**Table of maximum atomic spin moment, band gap on the k-point mesh and formation energy for crystals that contain zinc**

The table below lists the maximum atomic spin moment, band gap on the k-point mesh and formation energy of 12 crystals that contain zinc, which I calculated with PBE+U in VASP. Zero stands for any gap under 0.1 eV.

```
crystal                max. spin moment of an atom (μB)  gap on the k-point mesh (eV)  formation energy (eV/atom)
Cs3ZnNi2F9 (P6_3/mmc)                              1.83                           4.7                      -2.667
EuZnCu12 (Fm-3c)                                   6.71                           0.0                      -0.046
Nb2Zn2Co2O9 (P-3c1)                                2.72                           2.1                      -2.223
ZnCr4CuO8 (F-43m)                                  2.95                           0.0                      -2.091
VZnFe4O8 (Imm2)                                    4.28                           0.6                      -1.792
Eu2Zn3Ga2Cu12 (R-3m)                               6.71                           0.0                      -0.091
Ba5EuZn2Au20 (Pmm2)                                6.72                           0.0                      -0.532
K2Zn2Fe4O7 (P4_2/mnm)                              3.68                           1.1                      -1.547
Cs3ZnFe2F9 (P6_3/mmc)                              3.78                           3.2                      -2.764
Cs4ZnNi3F12 (R-3m)                                 1.84                           4.9                      -2.663
Rb2ZnFe3F12 (C2/m)                                 4.42                           0.0                      -2.760
MnZnBi2O6 (R3)                                     3.16                           0.8                      -1.714
```

In general, the maximum atomic spin moment is smaller where the band gap on the k-point mesh is larger, though not in every case. This does not hold for VZnFe4O8 and ZnCr4CuO8. Although the band gap on the k-point mesh of VZnFe4O8 is larger (0.6 eV compared with 0.0 eV), its maximum atomic spin moment of 4.28 μB is larger than the 2.95 μB of ZnCr4CuO8. Averaged over the 3 crystals that contain europium, the maximum atomic spin moment is 6.71 μB. For the remaining crystals, the mean is 3.18 μB. Ba5EuZn2Au20 has the largest maximum atomic spin moment in the table, at 6.72 μB, while the smallest maximum atomic spin moment, 1.83 μB, belongs to Cs3ZnNi2F9. These calculations do not show whether all of these crystals can be made. Some of them exist only on paper.